# Calculated volume per atom and formation energy of crystals of space group P4/mmm that contain sulfur

The table below holds the volume per atom and formation energy of 13 crystals of space group P4/mmm that contain sulfur, obtained from PBE calculations performed in the unnamed code.

| crystal | volume per atom (Å³) | formation energy (eV/atom) |
|---|---|---|
| Rb4Cd2CS2 | 31.45 | 0.067 |
| Ge2TeS | 23.97 | -0.047 |
| K4Cd2CS2 | 27.79 | -0.007 |
| Na4Cd2CS2 | 21.31 | -0.077 |
| Ti2GaCuS6 | 20.95 | -0.348 |
| Na4Mg2CS2 | 20.71 | -0.166 |
| NaHg2SI | 31.73 | -0.451 |
| BeHgS2 | 17.86 | 0.069 |
| Sn2TeS | 29.31 | -0.265 |
| GaInS2 | 20.89 | -0.386 |
| KGdIr2S6 | 20.46 | -0.604 |
| Li4Cd2CS2 | 15.85 | -0.278 |
| SrEuS2 | 26.55 | -2.162 |

The formation energy varies without a discernible dependence on the volume per atom. Among these crystals, the volume per atom of NaHg2SI is largest, at 31.73 Å³. That of Li4Cd2CS2 is smallest, at 15.85 Å³.